The surface energy and mean nearest-neighbour distance of 10 films that contain aluminium were computed with SevenNet 0.13.0, using SevenNet-0, and are shown in the following table.

```
crystal         crystal structure    film  surface energy (J/m²)  mean nearest-neighbour distance (Å)
VMnAlB2(010)                 Amm2   8.7 Å                  2.583                                2.018
Al3Ni2Pt(100)                Cmmm   4.1 Å                  1.338                                2.492
AlP(11-20)              NiAs type   8.9 Å                  0.684                                2.461
YScAlInN4(010)                 Cm   5.3 Å                  1.134                                1.971
AlGa2AsP2(010)                 Cm   5.9 Å                  0.706                                2.361
Al3Cu2(10-11)                R-3m   7.3 Å                  0.976                                2.500
InAlN2(010)                Pmn2_1  11.8 Å                  2.705                                1.971
Al3Cu(111)             Cu3Au type   6.7 Å                  0.546                                2.685
MgAl(10-10)                  R-3m  10.5 Å                  0.545                                2.842
GaAlP2(100)                 P-4m2   5.8 Å                  0.785                                2.343
```

As a rule, the mean nearest-neighbour distance is smaller where the surface energy is higher, though the rule is not strict. The tendency does not hold for Al3Ni2Pt(100) and GaAlP2(100). With 1.338 J/m² against 0.785 J/m², Al3Ni2Pt(100) has the higher surface energy, but with 2.492 Å against 2.343 Å, its mean nearest-neighbour distance is larger.